**Band gaps of crystals that contain oxygen**

The table lists the band gaps of 15 crystals that contain oxygen, calculated with r2SCAN in VASP. Before these calculations, the structures had been relaxed with another method, PBE. The mean atomic mass follows from the chemical formula alone and did not need any calculation. Whether each of these crystals can be made is not shown by calculations of this kind, and a few of them exist only on paper.

```
crystal	structure	band gap (eV)	mean atomic mass (u)
Y2O3	R-3c	5.061	45.2
ZrHfO4	I-4m2	4.579	55.6
SrCaMo2O8	I-4	3.920	37.3
YGaO3	C2/m	3.804	41.3
GaPb3PO7	P6_3mc	2.946	69.5
TiWO5	Pmc2_1	2.589	44.5
AlGaIn2O6	P-6m2	2.187	42.2
Al2GaInCd2O8	Pm	1.379	42.2
AlInCu2O4	P-31m	1.224	41.6
Li2VCrO4	C2/m	0.575	22.6
ZrWO4	I-4m2	0.000	56.5
CdCoO2	Pmmm	0.000	50.8
VWO5	I4mm	0.000	45.0
Sc2ZnPbO6	P-6m2	0.000	45.8
SrCaNb2O6	P4/mmm	0.000	41.0
```

Comparing the band gap with the mean atomic mass does not reveal any clear pattern here.